**Crystals of space group Cmmm: lattice parameter c, minimum optical phonon frequency, volume per atom and density**

The table below lists the lattice parameter c, minimum optical phonon frequency, volume per atom and density of 6 crystals of space group Cmmm, calculated with PBEsol in the unnamed code.

| crystal | c (Å) | min. optical phonon at Γ (cm⁻¹) | volume per atom (Å³) | density (g/cm³) |
|---|---|---|---|---|
| ScWO4 | 2.984 | 115.10 | 11.5 | 7.049 |
| ZrTi2N | 3.034 | 177.13 | 14.7 | 5.667 |
| ZrTi2C | 3.062 | 166.41 | 15.4 | 5.352 |
| LuWO4 | 3.244 | 52.41 | 12.4 | 9.411 |
| LaWO4 | 3.346 | -68.08 | 14.2 | 7.519 |
| AlGa4InN6 | 4.296 | 124.86 | 9.8 | 7.103 |

In most cases, the crystal with the higher minimum optical phonon frequency has the lower density. Compare ZrTi2N and ZrTi2C: ZrTi2N has a higher minimum optical phonon frequency, 177.13 cm⁻¹ against 166.41 cm⁻¹, and still its density of 5.667 g/cm³ is higher than the 5.352 g/cm³ of ZrTi2C. The highest minimum optical phonon frequency belongs to ZrTi2N, at 177.13 cm⁻¹. The lowest belongs to LaWO4, at -68.08 cm⁻¹. Newcomers sometimes read a negative entry in the phonon frequency table as an error. It is not. A negative value stands for an imaginary frequency, and that tells us the structure is not stable as given.